# Record of formation energy, volume per atom and minimum direct gap for crystals that contain boron

Runs in Quantum ESPRESSO 7.5 with PBEsol gave the formation energy, volume per atom and minimum direct gap of the 9 crystals that contain boron listed in the table. The mean atomic mass was added from the formula and did not come from the calculations.

| crystal | formation energy (eV/atom) | mean atomic mass (u) | volume per atom (Å³) | minimum direct gap (eV) |
|---|---|---|---|---|
| AlInBAs3 (Imm2) | 0.013 | 63 | 21.097 | 0.17 |
| Al2BAs3 (Imm2) | −0.171 | 48 | 19.534 | 0.91 |
| Al3BP2N2 (P-4m2) | −0.784 | 23 | 12.847 | 0.37 |
| Sc3Al2BN6 (Cm) | −1.353 | 24 | 11.910 | 2.46 |
| YScBN3 (Imm2) | −0.949 | 31 | 11.579 | 0.79 |
| Ga2InBN4 (Pm) | −0.362 | 40 | 10.801 | 1.29 |
| InB3N4 (P-43m) | −0.353 | 25 | 7.965 | 3.37 |
| BC2N (Pmm2) | −0.259 | 12 | 5.830 | 1.77 |
| BN (NiAs type) | 0.319 | 12 | 5.353 | 5.28 |

The volume per atom was largest for AlInBAs3 (21.097 Å³) and smallest for BN (5.353 Å³). In most cases, a crystal with a larger minimum direct gap showed a smaller volume per atom.

One case ran the other way: Sc3Al2BN6, with the larger minimum direct gap (2.46 eV against 1.29 eV for Ga2InBN4), had a volume per atom of 11.910 Å³, larger than the 10.801 Å³ of Ga2InBN4. For the 4 crystals that contain aluminium, the mean volume per atom came to 16.347 Å³. For the remaining crystals it came to 8.306 Å³.